# Calculated gap between filled and empty levels and change in volume per atom of potassium-doped crystals

For 7 potassium-doped crystals, the gap between filled and empty levels and change in volume per atom were calculated with PBE in GPAW. The values are given below.

```
crystal   crystal structure                                                              defect  gap between filled and empty levels (eV)  change in volume (%)
CsHF2                I4/mcm                                           K-doped, cell of 32 atoms                                     6.546                 -3.29
CsPb2Br5             I4/mcm                                           K-doped, cell of 32 atoms                                     3.041                 -1.89
Cs2TeCl6              Fm-3m                                           K-doped, cell of 36 atoms                                     2.721                 -1.59
RbF               rock salt                                           K-doped, cell of 32 atoms                                     5.519                 -0.93
RbCdF3     cubic perovskite                                           K-doped, cell of 40 atoms                                     3.101                 -0.29
SrTiO3     cubic perovskite                                           K-doped, cell of 35 atoms                                     0.000                  0.20
Ca2Ge                I4/mmm  K-doped, +1.5% biaxial strain in the (001) plane, cell of 24 atoms                                     0.000                  0.59
```

A tendency is seen for the change in volume per atom to be smaller in crystals whose gap between filled and empty levels is larger. An exception is K-doped RbF: its gap between filled and empty levels is larger than that of K-doped CsPb2Br5 (5.519 eV against 3.041 eV), yet its change in volume per atom is larger (-0.93 % against -1.89 %). A mean gap between filled and empty levels of 5.055 eV is found for the 3 crystals that contain fluorine, against 1.441 eV for the rest.